## Mean nearest-neighbour distance, surface energy and work function for a set of films that contain aluminium

This table gives calculated values of the mean nearest-neighbour distance, surface energy and work function for 11 films that contain aluminium. All values come from PBE calculations run in GPAW.

| crystal | crystal structure | film | mean nearest-neighbour distance (Å) | surface energy (J/m²) | work function (eV) |
|---|---|---|---|---|---|
| Al2Ga(001) | C2/m | 4.7 Å | 2.87 | 0.67 | 4.272 |
| BaAl4(100) | I4/mmm | 11.4 Å | 2.86 | 0.77 | 3.470 |
| HfAl3(100) | I4/mmm | 10.0 Å | 2.83 | 1.67 | 4.261 |
| TaAl(11-20) | WC type | 7.3 Å | 2.78 | 2.10 | 3.836 |
| LiAl(110) | Fd-3m | 11.2 Å | 2.73 | 0.73 | 4.035 |
| Al2Cu(0001) | CdI2 type | 6.2 Å | 2.69 | 1.11 | 4.353 |
| LaCeAl2Si2(010) | Imm2 | 4.3 Å | 2.65 | 1.17 | 3.071 |
| Li2AlPd(110) | F-43m | 8.6 Å | 2.56 | 0.98 | 3.906 |
| Al2Ru(100) | I4/mmm | 6.3 Å | 2.55 | 2.37 | 4.273 |
| TaAlCoRu(110) | P4mm | 4.4 Å | 2.49 | 1.98 | 4.648 |
| V2AlC(10-10) | P6_3/mmc | 7.6 Å | 2.16 | 3.02 | 4.013 |

Of all crystals in the table, V2AlC(10-10) has the highest surface energy (3.02 J/m²), and Al2Ga(001) has the lowest surface energy (0.67 J/m²). Crystals with a higher surface energy tend to have a smaller mean nearest-neighbour distance. TaAl(11-20) and Li2AlPd(110) go against this tendency. The surface energy is 2.10 J/m² for TaAl(11-20) and 0.98 J/m² for Li2AlPd(110), so it is higher for TaAl(11-20), but the mean nearest-neighbour distance of TaAl(11-20) is larger: 2.78 Å compared with 2.56 Å. HfAl3(100) is another exception. Its surface energy of 1.67 J/m² is higher than the value of 0.73 J/m² for LiAl(110), yet its mean nearest-neighbour distance, 2.83 Å, is larger than that of LiAl(110) (2.73 Å).